Crystals that contain copper: calculated density and formation energy

This table covers 10 crystals that contain copper. The columns give density and formation energy, calculated with TM using VASP. Unlike the other columns, the mean atomic mass follows from the formula and was not calculated.

```json
[
  {"crystal": "NbCu2Pt", "structure": "P4/mmm", "mean atomic mass (u)": 104, "density (g/cm³)": 12.196, "formation energy (eV/atom)": 0.0182},
  {"crystal": "NiCuAg2Sn2", "structure": "Immm", "mean atomic mass (u)": 96, "density (g/cm³)": 9.183, "formation energy (eV/atom)": -0.0223},
  {"crystal": "TaCu3Se4", "structure": "P-43m", "mean atomic mass (u)": 86, "density (g/cm³)": 6.700, "formation energy (eV/atom)": -0.2020},
  {"crystal": "NiCu3", "structure": "Cmmm", "mean atomic mass (u)": 62, "density (g/cm³)": 9.404, "formation energy (eV/atom)": 0.0078},
  {"crystal": "CoCu", "structure": "CsCl type", "mean atomic mass (u)": 61, "density (g/cm³)": 9.322, "formation energy (eV/atom)": 0.2752},
  {"crystal": "SmCuO3", "structure": "cubic perovskite", "mean atomic mass (u)": 52, "density (g/cm³)": 7.971, "formation energy (eV/atom)": -1.9106},
  {"crystal": "MnAlCu2", "structure": "Heusler", "mean atomic mass (u)": 52, "density (g/cm³)": 6.969, "formation energy (eV/atom)": -0.1357},
  {"crystal": "Ga2CuPS2", "structure": "I-4m2", "mean atomic mass (u)": 50, "density (g/cm³)": 4.346, "formation energy (eV/atom)": -0.4834},
  {"crystal": "MgCuP", "structure": "P4/nmm", "mean atomic mass (u)": 40, "density (g/cm³)": 4.503, "formation energy (eV/atom)": -0.4369},
  {"crystal": "Al2Cu", "structure": "I4/mcm", "mean atomic mass (u)": 39, "density (g/cm³)": 4.566, "formation energy (eV/atom)": -0.1369}
]
```

Crystals with a higher formation energy mostly have a higher density as well. The tendency does not hold for Al2Cu and SmCuO3. Al2Cu has a higher formation energy (-0.1369 eV/atom vs. -1.9106 eV/atom). Its density is nonetheless lower (4.566 g/cm³ vs. 7.971 g/cm³). The highest density belongs to NbCu2Pt. The lowest belongs to Ga2CuPS2.